Below are mean nearest-neighbour distance and density of states near the Fermi level of 10 films with (0001) faces. All values come from LDA calculations run in the unnamed code.

| crystal | crystal structure | film | mean nearest-neighbour distance (Å) | DOS within 0.2 eV of the Fermi level (states/eV per atom) |
|---|---|---|---|---|
| Mn3Ir(0001) | – | 8 Å, Mn at the surface | 2.3315 | 1.13 |
| Co(0001) | hcp | 6.0 Å | 2.3826 | 1.19 |
| Mg3Mn3Ir2(0001) | – | 8 Å, Mg at the surface | 2.4140 | 0.92 |
| Mn3Al3Ir2(0001) | – | 8 Å, Al at the surface | 2.4365 | 0.86 |
| TaSiGe(0001) | – | 9 Å, Si at the surface | 2.5305 | 0.56 |
| Ru3Mo(0001) | P6_3/mmc | 10.7 Å | 2.5675 | 0.93 |
| TaGe2(0001) | – | 9 Å, Ge at the surface | 2.5856 | 0.63 |
| TaGeAs(0001) | – | 9 Å, As at the surface | 2.6130 | 0.45 |
| TaAlGe(0001) | – | 9 Å, Al at the surface | 2.6144 | 0.67 |
| Ag(0001) | P6_3/mmc | 7.1 Å | 2.8159 | 0.29 |

Ag(0001) has the largest mean nearest-neighbour distance (2.8159 Å), Mn3Ir(0001) the smallest (2.3315 Å). Crystals with a larger mean nearest-neighbour distance mostly have a lower density of states near the Fermi level. Ru3Mo(0001) and Mn3Al3Ir2(0001) run against this: Ru3Mo(0001) has the larger mean nearest-neighbour distance (2.5675 Å against 2.4365 Å), yet its density of states near the Fermi level is higher, 0.93 states/eV per atom against 0.86 states/eV per atom. TaSiGe(0001) and TaAlGe(0001) give one more exception. Although the mean nearest-neighbour distance of TaAlGe(0001) is larger (2.6144 Å compared with 2.5305 Å), the density of states near the Fermi level of TaAlGe(0001) is higher: 0.67 states/eV per atom compared with 0.56 states/eV per atom for TaSiGe(0001).